For 11 crystals that contain aluminium, the density of states near the Fermi level, mean nearest-neighbour distance and formation energy were calculated with GAM using VASP, and the results are collected below. The mean atomic mass was obtained from the formula of each crystal, not calculated.

```
crystal,structure,mean atomic mass (u),DOS within 0.2 eV of the Fermi level (states/eV per atom),mean nearest-neighbour distance (Å),formation energy (eV/atom)
AlCuPt2,I4/mmm,120.2,0.223,2.6579,-0.65
AlCuPd2,I4/mmm,75.8,0.388,2.6532,-0.58
AlCuRu2,Heusler,73.2,1.346,2.5889,-0.10
Al3Ni2Pt,P4/mmm,65.6,0.394,2.5340,-0.71
TaAl3Ni2,P4/mmm,63.2,0.388,2.5522,-0.53
Al2NiAg,Heusler,55.1,0.238,2.6503,-0.19
Al2NiRh,Heusler,53.9,0.628,2.5610,-0.81
NbAl3Ni2,P4/mmm,48.5,0.405,2.5510,-0.56
Sc2Al4FeGe2,I4/mmm,44.3,0.423,2.5742,-0.19
Al2CoNi,Heusler,42.9,0.536,2.4892,-0.56
TiAl3Ni2,P4/mmm,41.0,0.591,2.5470,-0.59
```

Of all entries, AlCuPt2 has the largest mean nearest-neighbour distance, at 2.6579 Å, and Al2CoNi the smallest mean nearest-neighbour distance, at 2.4892 Å. The mean nearest-neighbour distance is usually larger where the mean atomic mass is higher. Compared with Sc2Al4FeGe2, Al3Ni2Pt has a higher mean atomic mass (65.6 u versus 44.3 u) and yet a smaller mean nearest-neighbour distance (2.5340 Å versus 2.5742 Å).